### Calculated net spin moment per atom and surface energy of films with (111) faces that contain cobalt

Calculated with PBEsol in GPAW, the net spin moment per atom and surface energy of 6 films with (111) faces that contain cobalt are collected in the table below.

\begin{tabular}{lrrrr}
\hline
crystal & crystal structure & film & net moment per atom (μB) & surface energy (J/m²) \\
\hline
FeCo3(111) & Cu3Au type & 6.0 Å & 1.9 & 2.52 \\
Co(111) & fcc & 6.0 Å & 1.7 & 2.52 \\
Co3Pt(111) & Cu3Au type & 4.2 Å & 1.4 & 2.17 \\
CoCu2(111) & fluorite & 12.5 Å & 0.6 & 1.20 \\
CoCu3(111) & Cu3Au type & 4.1 Å & 0.4 & 1.79 \\
Co3Mo(111) & Cu3Au type & 8.2 Å & 0.3 & 2.89 \\
\hline
\end{tabular}

Of all entries, Co3Mo(111) shows the highest surface energy and CoCu2(111) the lowest, with 2.89 J/m² and 1.20 J/m² respectively. Across this set, the net spin moment per atom does not follow the surface energy in any clear way.